## A table of net spin moment per atom outside the frozen 4f shells and formation energy for crystals of three elements

In this example, VASP and PBE were used to calculate the net spin moment per atom outside the frozen 4f shells and formation energy for 12 crystals of three elements, and the results are collected in the table below. The column with the mean atomic mass is worked out from the formula and is not an output of the calculations.

```
crystal    structure  net moment per atom, without frozen 4f (μB)  formation energy (eV/atom)  mean atomic mass (u)
HoFe6Ge6        Cmcm                                        0.879                      -0.279                 71.98
SmTiFe11        Imm2                                        1.630                      -0.054                 62.50
Pr2Mn17C2       C2/m                                        0.244                       0.002                 59.04
Nd4Ni13B4       Cmmm                                        0.000                      -0.329                 65.87
Dy3Mn2Ga3       Cmcm                                        0.652                      -0.389                100.82
Dy2HoNi         Pnma                                        0.000                      -0.259                137.16
HoCr2Al10       Cmcm                                        0.264                      -0.201                 41.44
Tb3In7Co4       C2/m                                        0.000                      -0.150                108.30
SmCo9Ge4      I4/mcm                                        0.487                      -0.260                 69.38
Pr4DyFe25       Cmmm                                        1.724                       0.041                 70.74
Tb8Fe5B12       Immm                                        0.000                      -0.173                 67.22
Dy3Cd9Ni2       Immm                                        0.000                      -0.199                115.47
```

Among these crystals, Pr4DyFe25 has the highest formation energy (0.041 eV/atom). The lowest value, -0.389 eV/atom, is found for Dy3Mn2Ga3. Comparing formation energy and mean atomic mass in this table, no clear relation between the two appears. Two crystals, Dy2HoNi and SmCo9Ge4, have nearly equal formation energy (-0.259 eV/atom, -0.260 eV/atom). Their mean atomic mass, on the other hand, is clearly different: 137.16 u compared with 69.38 u.